# Computed electron affinity, minimum direct gap and ionisation energy of films that contain aluminium

The following data cover 17 films that contain aluminium. For each, the table gives the electron affinity, minimum direct gap and ionisation energy, calculated with PBEsol in SIESTA. All structures were first relaxed with PBE. Only then were the listed properties calculated, with a different method.

| crystal | crystal structure | film | electron affinity (eV) | minimum direct gap (eV) | ionisation energy (eV) |
|---|---|---|---|---|---|
| Al2O3(110) | C2/m | 5.7 Å | 3.52 | 3.841 | 7.298 |
| Al6Sb2AsP3(100) | C2 | 18.4 Å | 4.37 | 0.685 | 5.059 |
| ZnAlInO4(11-20) | R3m | 8.2 Å | 4.38 | 1.670 | 6.029 |
| AlGaAsN(11-20) | R3m | 3.5 Å | 3.26 | 2.176 | 5.434 |
| ScAl3O6(10-10) | P-3m1 | 8.2 Å | 3.26 | 3.107 | 6.363 |
| Ga3AlN4(11-20) | P3m1 | 8.0 Å | 3.89 | 1.828 | 5.713 |
| Ga3AlAs4(11-20) | P3m1 | 8.1 Å | 3.77 | 1.613 | 5.223 |
| GaAlN2(11-20) | P3m1 | 6.3 Å | 3.64 | 2.212 | 5.854 |
| YAl3N4(11-20) | P3m1 | 4.9 Å | 2.64 | 1.625 | 4.261 |
| Al2GaIn2P5(010) | Cm | 6.0 Å | 4.83 | 0.743 | 5.410 |
| AlGa2Sb3(11-20) | P3m1 | 4.4 Å | 3.68 | 1.366 | 4.855 |
| Al2In3As4P(11-20) | R3m | 4.2 Å | 3.51 | 1.935 | 5.344 |
| Al4C3(10-11) | R-3m | 5.8 Å | 2.61 | 1.918 | 4.273 |
| Al3InSb2P2(010) | Cm | 8.4 Å | 3.99 | 1.255 | 5.071 |
| AlGaWO6(100) | P-42_1m | 9.2 Å | 6.18 | 1.273 | 7.454 |
| AlIn2As2N(100) | Imm2 | 5.8 Å | 4.53 | 0.173 | 4.705 |
| YAlO3(11-20) | R-3c | 8.0 Å | 2.47 | 3.881 | 6.350 |

Of the crystals listed, YAlO3(11-20) has the largest minimum direct gap, at 3.881 eV, and AlIn2As2N(100) has the smallest minimum direct gap, at 0.173 eV. Broadly, the minimum direct gap moves against the electron affinity: a larger electron affinity mostly goes with a smaller minimum direct gap. One exception is Al2O3(110). Its electron affinity is larger than that of Al4C3(10-11) (3.52 eV against 2.61 eV), yet its minimum direct gap is larger (3.841 eV against 1.918 eV). A similar electron affinity does not guarantee a similar minimum direct gap. For Al2O3(110) and Al2In3As4P(11-20) the electron affinity is 3.52 eV and 3.51 eV, while the minimum direct gap is 3.841 eV and 1.935 eV. The 5 crystals that contain oxygen have a mean minimum direct gap of 2.754 eV. For the others the mean is 1.461 eV.